Crystals that contain zirconium: calculated net spin moments per atom

The table lists the net spin moments per atom of 9 crystals that contain zirconium, which we calculate with AM05 in VASP 6.6.1. We relax the crystal structures with PBE before these calculations. Unlike the other columns, the mean atomic mass follows directly from the formula.

| crystal | net moment per atom (μB) | mean atomic mass (u) |
|---|---|---|
| ZrCrMoN3 (P3m1) | 0.000 | 47 |
| ZrNbCrN3 (P3m1) | 0.000 | 46 |
| ZrCrSiN3 (P3m1) | 0.000 | 36 |
| ZrTiCrN3 (P3m1) | 0.000 | 39 |
| BaZrNi10 (P6/mmm) | 0.256 | 68 |
| ZrFe3Mo3Si6 (Cmm2) | 0.479 | 55 |
| ZrMn2 (cubic Laves) | 0.494 | 67 |
| ZrFe3Mo3Ge6 (Cmm2) | 0.536 | 76 |
| ZrFe3Mo3Sn6 (Cmm2) | 0.581 | 97 |

The series ZrFe3Mo3Si6 0.479 μB, ZrFe3Mo3Ge6 0.536 μB, ZrFe3Mo3Sn6 0.581 μB replaces one element by the next one down the group, and each step raises the net spin moment per atom. The net spin moment per atom tends to rise with the mean atomic mass: where the mean atomic mass is higher, the net spin moment per atom is mostly larger too.

BaZrNi10 and ZrFe3Mo3Si6 go against this tendency: BaZrNi10 has the higher mean atomic mass (68 u against 55 u), yet its net spin moment per atom is smaller, 0.256 μB against 0.479 μB. The mean atomic mass of BaZrNi10 is 68 u and that of ZrMn2 is 67 u, almost the same, yet the net spin moment per atom differs clearly, 0.256 μB against 0.494 μB.